# Minimum direct gap, electronic permittivity and maximum zone-centre phonon frequency without LO shift across crystals that contain caesium

The following table gathers the minimum direct gap, electronic permittivity and maximum zone-centre phonon frequency without LO shift of 9 crystals that contain caesium. All values come from calculations with PBE, carried out in VASP.

```
crystal                     minimum direct gap (eV)  electronic relative permittivity  max. phonon at Γ, no LO shift (cm⁻¹)
CsRbGa2S4 (C2)                                 2.93                              3.67                                358.19
CsCaF3 (cubic perovskite)                      6.95                              2.31                                328.26
Cs2LiLuCl6 (Fm-3m)                             5.37                              2.88                                271.08
Cs2LiInCl6 (Fm-3m)                             2.77                              3.03                                259.63
CsAgF2 (P4/mmm)                                1.87                              2.99                                257.17
CsAuSe (Cmcm)                                  1.84                              4.31                                221.65
CsCaBr3 (cubic perovskite)                     4.63                              2.98                                182.21
CsKBr2 (R-3m)                                  4.22                              2.52                                107.76
Cs4I3Br (Im-3m)                                3.74                              3.12                                 63.43
```

The minimum direct gap is largest for CsCaF3, where it reaches 6.95 eV, and smallest for CsAuSe, where it comes to 1.84 eV. We can see a general tendency here: where the minimum direct gap is larger, the electronic permittivity is mostly lower. CsRbGa2S4 is one case that doesn't fit. Its minimum direct gap of 2.93 eV is larger than the 1.87 eV of CsAgF2. Its electronic permittivity of 3.67 is higher than the 2.99 of CsAgF2. Compare CsAgF2 with CsAuSe: their minimum direct gap is almost the same, 1.87 eV against 1.84 eV, while their electronic permittivity stands well apart, 2.99 against 4.31.